Computed band gap and effective electron mass across crystals that contain strontium

For 7 crystals that contain strontium, the band gap and effective electron mass shown below come from calculations with PBEsol, run in CP2K.

<table>
<tr><th>crystal</th><th>band gap (eV)</th><th>electron mass (mₑ)</th></tr>
<tr><td>SrCaSn2O6 (Fm-3m)</td><td>1.5</td><td>0.2</td></tr>
<tr><td>SrTi2PbO6 (I-42m)</td><td>1.7</td><td>0.6</td></tr>
<tr><td>BaSr2Sn3O9 (P-3m1)</td><td>0.5</td><td>0.1</td></tr>
<tr><td>Sr3GeTe (P3m1)</td><td>0.4</td><td>0.2</td></tr>
<tr><td>SrCa3Hf2Sn2O12 (P-4)</td><td>4.1</td><td>0.4</td></tr>
<tr><td>Ba2SrTi3O9 (P-3m1)</td><td>1.7</td><td>0.5</td></tr>
<tr><td>BaSrBi4O12 (P2/m)</td><td>1.5</td><td>0.4</td></tr>
</table>

Looking at band gap alone, SrCa3Hf2Sn2O12 leads with 4.1 eV, and Sr3GeTe trails with 0.4 eV. By and large, the larger the effective electron mass, the larger the band gap. The tendency has exceptions, among them SrTi2PbO6 and SrCa3Hf2Sn2O12. Although the effective electron mass of SrTi2PbO6 is larger, at 0.6 mₑ against 0.4 mₑ, its band gap is smaller: 1.7 eV against 4.1 eV.